## The volume per atom and density of crystals of space group P6/mmm

Using VASP 6.6.1 and PBE, I worked out the volume per atom and density of 18 crystals of space group P6/mmm. The results are gathered in the table. Unlike the other values, the mean atomic mass comes straight from the chemical formula.

| crystal | mean atomic mass (u) | volume per atom (Å³) | density (g/cm³) |
|---|---|---|---|
| Al4Cu | 34.29 | 23.1 | 2.5 |
| B2SbN | 39.35 | 15.8 | 4.1 |
| Li4Al2Mo | 25.38 | 15.2 | 2.8 |
| Mg5Te2 | 53.82 | 26.5 | 3.4 |
| BiTe4 | 143.88 | 43.3 | 5.5 |
| Pd4B | 87.30 | 17.3 | 8.4 |
| Ge2As3 | 74.01 | 28.7 | 4.3 |
| Si6As | 34.78 | 19.7 | 2.9 |
| CrB2 | 24.54 | 7.5 | 5.4 |
| KTe2C4 | 48.91 | 21.0 | 3.9 |
| Ta2Bi2O | 159.17 | 30.7 | 8.6 |
| As2Se | 76.27 | 20.6 | 6.1 |
| ErBe | 88.14 | 22.6 | 6.5 |
| YCu2Sb3 | 96.88 | 23.7 | 6.8 |
| In2Ge | 100.76 | 25.0 | 6.7 |
| LuY3Cl2 | 85.43 | 26.7 | 5.3 |
| CsSc | 88.93 | 59.1 | 2.5 |
| TiC3 | 20.98 | 12.5 | 2.8 |

Crystals with a larger volume per atom mostly turn out to have a higher mean atomic mass as well. Al4Cu and Pd4B break the pattern. With 23.1 Å³, Al4Cu has the larger volume per atom (against 17.3 Å³ for Pd4B), while its mean atomic mass of 34.29 u is lower than the 87.30 u of Pd4B. Averaging the volume per atom gives 13.5 Å³ for the 3 crystals that contain boron and 26.6 Å³ for all the others. If I sort the table by volume per atom, CsSc comes out on top at 59.1 Å³ and CrB2 at the bottom at 7.5 Å³. Measured volumes are usually slightly smaller than those from PBE, so the densities from PBE are slightly too low.